## Calculated distance to the site's neighbours, maximum gap near the Fermi level, change in volume per atom and maximum atomic spin moment of indium-doped crystals

Using r2SCAN as implemented in VASP, the distance to the site's neighbours, maximum gap near the Fermi level, change in volume per atom and maximum atomic spin moment were calculated for 11 indium-doped crystals. The results are shown below.

| crystal | crystal structure | defect | mean distance to neighbours (Å) | max. gap near the Fermi level (eV) | change in volume (%) | max. spin moment of an atom (μB) |
|---|---|---|---|---|---|---|
| Zn2SiO4 | I-42d | In-doped, cell of 28 atoms | 2.038 | 2.7 | 5.038 | 0.13 |
| Si5SnN8 | Pm | In-doped, cell of 28 atoms | 2.064 | 2.8 | 4.998 | 0.39 |
| ZrGeO4 | I4_1/a | In-doped, cell of 24 atoms | 2.035 | 4.4 | 3.950 | 0.12 |
| MgGeN2 | Pna2_1 | In-doped, cell of 32 atoms | 2.109 | 2.8 | 2.778 | 0.18 |
| GeCS4 | I-4 | In-doped, cell of 30 atoms | 2.483 | 2.1 | 1.754 | 0.09 |
| ZrO2 | Pca2_1 | In-doped, cell of 24 atoms | 2.238 | 4.3 | 1.131 | 0.16 |
| Sr2HfSnO6 | I4/m | In-doped, cell of 40 atoms | 2.125 | 4.7 | 0.988 | 0.10 |
| TiMnO3 | R-3 | In-doped, cell of 40 atoms | 2.163 | 1.5 | 0.773 | 4.44 |
| SrSnO3 | R-3 | In-doped, cell of 30 atoms | 2.172 | 3.2 | 0.753 | 0.15 |
| TiSnPb2O6 | R3m | In-doped, cell of 30 atoms | 2.268 | 0.5 | 0.189 | 0.44 |
| TiSnS4 | I-4 | In-doped, cell of 30 atoms | 2.470 | 1.4 | 0.103 | 0.11 |

The change in volume per atom ranges from 0.103 % for In-doped TiSnS4 up to 5.038 % for In-doped Zn2SiO4. Crystals with a larger change in volume per atom mostly have a smaller distance to the site's neighbours.

A case that runs against it is In-doped GeCS4, whose change in volume per atom of 1.754 % exceeds the 0.753 % of In-doped SrSnO3, while its distance to the site's neighbours of 2.483 Å is larger than the value for In-doped SrSnO3, 2.172 Å. A mean change in volume per atom of 0.355 % is found for the 3 crystals that contain titanium, and one of 2.674 % for the rest.